Density, band gap and effective electron mass for a set of crystals that contain oxygen

Here you find 16 crystals that contain oxygen. For each of them, the density, band gap and effective electron mass were calculated with PBE in VASP 6.6.1, and the table shows the results. Band gaps calculated with PBE are usually smaller than measured ones. Calculations of this kind do not tell us whether all of these crystals can be made. Some of them exist only on paper.

| crystal | structure | density (g/cm³) | band gap (eV) | electron mass (mₑ) |
|---|---|---|---|---|
| Si3GeSn4O16 | Pmm2 | 5.815 | 1.705 | 0.24 |
| Na2Bi2SO3 | Imm2 | 5.475 | 1.562 | 0.57 |
| MgZnGe2O6 | C2/c | 4.719 | 2.375 | 0.31 |
| Ge2CSO | Cc | 3.748 | 1.527 | 0.37 |
| SrAs2H4O8 | P-1 | 3.304 | 3.769 | 0.53 |
| ZrHfGe2O6 | Amm2 | 5.918 | 2.524 | 0.59 |
| BaCaSn2O6 | P4mm | 5.959 | 0.651 | 0.17 |
| Ba2SrHfTi2O9 | Cmmm | 6.463 | 2.113 | 0.71 |
| LuGa3O6 | R3 | 7.292 | 2.648 | 0.26 |
| WSnO5 | Pmn2_1 | 6.259 | 0.913 | 0.74 |
| CaNb2Sn3O9 | P-3m1 | 5.252 | 2.130 | 0.44 |
| Mg2ZnSiO5 | Cmme | 3.788 | 2.407 | 0.33 |
| ZrHfSn2O8 | C2/m | 6.872 | 2.083 | 0.34 |
| Na2BiPO6 | R-3 | 5.640 | 0.353 | 2.41 |
| BaSeO4 | F-43m | 4.050 | 3.314 | 0.44 |
| Li2NbPO6 | R3 | 3.941 | 3.146 | 1.63 |

No clear connection between the density and the effective electron mass can be seen in this table. The largest effective electron mass in the table belongs to Na2BiPO6 and the smallest effective electron mass to BaCaSn2O6.